## Point defects in crystals that contain germanium: distance to the site's neighbours and change in volume per atom

Calculated values of distance to the site's neighbours and change in volume per atom for 16 point defects in crystals that contain germanium follow. Method: PET-MAD-S 1.6, program: UPET 0.3.1.

<table>
<tr><th>crystal</th><th>crystal structure</th><th>defect</th><th>mean distance to neighbours (Å)</th><th>change in volume (%)</th></tr>
<tr><td>SiGe</td><td>R3m</td><td>6.25% C</td><td>2.06</td><td>-4.037</td></tr>
<tr><td>Hg2SiGeP4</td><td>I-4</td><td>C-doped, cell of 40 atoms</td><td>2.09</td><td>-2.430</td></tr>
<tr><td>SiGeSn2O8</td><td>Imm2</td><td>In-doped, cell of 48 atoms</td><td>2.10</td><td>0.944</td></tr>
<tr><td>Si3Ge3SnC</td><td>Pmm2</td><td>B-doped, cell of 32 atoms</td><td>2.10</td><td>0.960</td></tr>
<tr><td>SiGe2Sn</td><td>R3m</td><td>B-doped, cell of 32 atoms</td><td>2.22</td><td>-2.567</td></tr>
<tr><td>Ge2Sn2C</td><td>Cm</td><td>8.33% In</td><td>2.29</td><td>-0.048</td></tr>
<tr><td>SiGe3</td><td>P-4m2</td><td>P-doped, cell of 32 atoms</td><td>2.43</td><td>0.100</td></tr>
<tr><td>Si3Ge2</td><td>C2/m</td><td>Al-doped, cell of 30 atoms</td><td>2.43</td><td>0.919</td></tr>
<tr><td>Si4Ge3C</td><td>Amm2</td><td>Sb-doped, cell of 32 atoms</td><td>2.51</td><td>1.706</td></tr>
<tr><td>Si2Ge3C</td><td>P3m1</td><td>Sb-doped, cell of 24 atoms</td><td>2.53</td><td>3.050</td></tr>
<tr><td>Si2Ge3</td><td>Cm</td><td>Sb-doped, cell of 30 atoms</td><td>2.61</td><td>1.833</td></tr>
<tr><td>Si3Ge</td><td>C2</td><td>12.5% Sb</td><td>2.62</td><td>1.636</td></tr>
<tr><td>W3Si5Ge</td><td>Fmm2</td><td>As-doped, cell of 27 atoms</td><td>2.66</td><td>0.895</td></tr>
<tr><td>GeSn</td><td>P3m1</td><td>25% Sc</td><td>2.70</td><td>-0.200</td></tr>
<tr><td>BaSrZrGeO6</td><td>F-43m</td><td>K-doped, cell of 40 atoms</td><td>2.85</td><td>-0.909</td></tr>
<tr><td>Ba2Ge</td><td>Pnma</td><td>12.5% Sr</td><td>3.29</td><td>-1.829</td></tr>
</table>

Change in volume per atom and distance to the site's neighbours look unrelated across these entries. Mean change in volume per atom: 1.417 % for the 4 entries that contain carbon, -0.470 % for the rest.